Work function and mean nearest-neighbour distance were calculated for 12 sheets that contain zirconium with LDA in CP2K and are collected below.

```
crystal,form,work function (eV),mean nearest-neighbour distance (Å)
ZrTe5,2 layers,4.715,2.889
ZrTiSn2Te8,single layer,5.279,2.797
ZrTiBi2Br2,single layer,4.726,2.698
ZrTiTe3Se,single layer,5.164,2.685
ZrTiSb2Br2,single layer,4.918,2.668
ZrTiBr2,single layer,4.330,2.653
ZrTiTe2Se2,single layer,5.199,2.632
Zr2Se3S,single layer,5.455,2.587
Zr2Ti2TeSe7,single layer,5.381,2.567
ZrTiSe4,2 layers,5.515,2.554
ZrSnS4,3 layers,6.458,2.530
ZrTiP2Br2,single layer,5.351,2.474
```

In most rows a larger work function goes with a smaller mean nearest-neighbour distance. ZrTiSn2Te8 vs ZrTiBr2: the work function of ZrTiSn2Te8 is larger (5.279 eV vs 4.330 eV), its mean nearest-neighbour distance larger (2.797 Å vs 2.653 Å). Contrary to the trend. Zr2Se3S against ZrTiP2Br2 is a further case. The work function of Zr2Se3S is larger (5.455 eV against 5.351 eV), while its mean nearest-neighbour distance, at 2.587 Å, is larger than the 2.474 Å found for ZrTiP2Br2.